We used VASP 6.6.1 with PBEsol to calculate the change in volume per atom and density of states near the Fermi level of 17 point defects in crystals that contain tungsten. The table shows what came out.

| crystal | crystal structure | defect | change in volume (%) | DOS within 0.4 eV of the Fermi level (states/eV per atom) |
|---|---|---|---|---|
| ReW | Cmmm | 25% Mn | −2.9 | 0.8 |
| TaW | Cmmm | 12.5% Fe | −1.8 | 0.7 |
| V3WO8 | Pmm2 | 6.25% N | −0.8 | 0.4 |
| WN | wurtzite | 12.5% Ti | 0.5 | 0.6 |
| WMo | CsCl type | 12.5% Nb | 0.6 | 0.5 |
| ReWO6 | P4/mbm | Ta-doped, cell of 32 atoms | 0.6 | 0.1 |
| TiWPC | R3m | As-doped, cell of 28 atoms | 0.8 | 0.5 |
| TaWMo2 | P2/m | 25% Zr | 1.0 | 0.5 |
| WO2 | rutile | 12.5% N | 1.0 | 0.3 |
| NbAl10W | P312 | Hg-doped, cell of 48 atoms | 1.1 | 0.4 |
| WSiC2 | P3m1 | Ga-doped, cell of 32 atoms | 1.3 | 0.3 |
| Nb2W2Mo | Cm | 25% Zr | 1.9 | 0.7 |
| Ru3WO8 | R-3 | 12.5% F | 2.0 | 0.6 |
| WB2 | P6_3/mmc | Cl-doped, cell of 48 atoms | 2.2 | 0.3 |
| Ta2WMoP4 | Cm | 25% As | 2.7 | 0.4 |
| NiWSi | Amm2 | 25% Au | 6.2 | 0.6 |
| TaCo6W | P-6m2 | 16.7% Pt | 6.6 | 0.8 |

TaCo6W with 16.7% Pt comes out with the largest change in volume per atom in the table, 6.6 %, while ReW with 25% Mn has the smallest, −2.9 %. The density of states near the Fermi level and the change in volume per atom do not seem to be connected in any clear way here.